**Elastic constant C33, volume per atom and minimum optical phonon frequency for a set of crystals of space group R3m that contain iridium**

Listed here are the elastic constant C33, volume per atom and minimum optical phonon frequency of 7 crystals of space group R3m that contain iridium, as obtained from SevenNet-l3i5 calculations run in SevenNet 0.13.0.

\begin{tabular}{lrrr}
\hline
crystal & C33 (GPa) & volume per atom (Å³) & min. optical phonon at Γ (cm⁻¹) \\
\hline
AlNiCuIr & 293.4 & 12.6 & 81 \\
AlNiRhIr & 368.3 & 13.5 & 54 \\
AlNiPtIr & 262.4 & 14.0 & 58 \\
CoIrRu2Si8 & 295.8 & 14.5 & 59 \\
NiIrRu2Si8 & 256.8 & 14.7 & 51 \\
Al2Cd4AuIr & 49.2 & 20.5 & 30 \\
MgIrP2 & 103.3 & 20.7 & 93 \\
\hline
\end{tabular}

The elastic constant C33 ranges from 49.2 GPa for Al2Cd4AuIr to 368.3 GPa for AlNiRhIr. Crystals with a higher elastic constant C33 mostly have a smaller volume per atom. Compare AlNiRhIr with AlNiCuIr. The elastic constant C33 of AlNiRhIr is higher (368.3 GPa against 293.4 GPa), while its volume per atom is larger (13.5 Å³ against 12.6 Å³), contrary to the tendency. Averaged over the 4 crystals that contain nickel, the elastic constant C33 is 295.2 GPa. The remaining crystals give a mean of 149.4 GPa.